### Density, elastic constant C44 and bulk modulus of crystals that contain silver

This entry lists 9 crystals that contain silver together with their density, elastic constant C44 and bulk modulus, which I obtained from MACE-MPA-0 calculations in MACE 0.3.16.

```
crystal	structure	density (g/cm³)	C44 (GPa)	bulk modulus (GPa)
Ag3Rh3Sb2	P4mm	10.4	33	108
Ag4TeSe5	I4/m	7.1	13	49
Ag2PdSn	F-43m	10.0	40	88
ZnAgPt2	P4/mmm	14.9	68	153
AgPb	CsCl type	10.5	10	45
Co8Ag3Ir3	P3m1	12.1	48	184
Ag3Pd3Sb2	I-4m2	10.1	28	99
NiCu2Ag	R3m	9.1	38	125
ScAgSO	P3m1	4.5	11	71
```

As a rule, a higher elastic constant C44 goes with a higher bulk modulus in this table. Ag2PdSn does not fit this: its elastic constant C44 is higher than that of Ag3Rh3Sb2 (40 GPa against 33 GPa), yet its bulk modulus is lower (88 GPa against 108 GPa).